# Minimum direct gap, electron affinity and ionisation energy in films that contain sulfur

Calculations with HSE06@PBE, performed in GPAW, provide the minimum direct gap, electron affinity and ionisation energy of 13 films that contain sulfur, which are shown in the table. The atomic positions and cell shapes were optimized in advance with another method, PBE.

| crystal | crystal structure | film | minimum direct gap (eV) | electron affinity (eV) | ionisation energy (eV) |
|---|---|---|---|---|---|
| HfSnS4(110) | Imma | 7.8 Å | 1.71 | 5.12 | 6.83 |
| MgCdS2(001) | – | 10 Å, Cd at the surface | 2.95 | 4.22 | 5.38 |
| Ge3TeSeS(010) | Cm | 8.0 Å | 1.37 | 4.03 | 5.18 |
| Cd3TeSeS(100) | Imm2 | 6.6 Å | 1.90 | 3.97 | 5.87 |
| Na3AsS4(001) | P-42_1c | 10.8 Å | 2.92 | 3.80 | 6.72 |
| Ge2TeS(010) | Cm | 8.1 Å | 1.60 | 3.80 | 5.26 |
| Mg3Zn3Se5S(010) | Cm | 18.5 Å | 2.88 | 3.75 | 6.63 |
| Mg4ZnS5(100) | C2/m | 10.6 Å | 2.27 | 3.40 | 5.66 |
| MgCdSeS(11-20) | P3m1 | 4.2 Å | 3.60 | 3.32 | 6.93 |
| Zn2SeS(11-20) | P3m1 | 3.9 Å | 3.94 | 3.01 | 6.95 |
| BaAg2S2(11-20) | P-3m1 | 6.6 Å | 2.14 | 2.62 | 4.76 |
| CaMgS2(001) | – | 10 Å, Ca at the surface | 3.90 | 1.36 | 5.26 |
| Li2SO4(001) | P2_1/c | 8.0 Å | 7.45 | 0.93 | 8.34 |

The electron affinity and the minimum direct gap tend to move in opposite directions: most crystals with a larger electron affinity have a smaller minimum direct gap. Not every pair follows this rule. With 4.22 eV against 2.62 eV, MgCdS2(001) has a larger electron affinity than BaAg2S2(11-20), but its minimum direct gap is larger: 2.95 eV compared with 2.14 eV. Among the crystals in the table, HfSnS4(110) has the largest electron affinity, at 5.12 eV, and Li2SO4(001) the smallest, at 0.93 eV.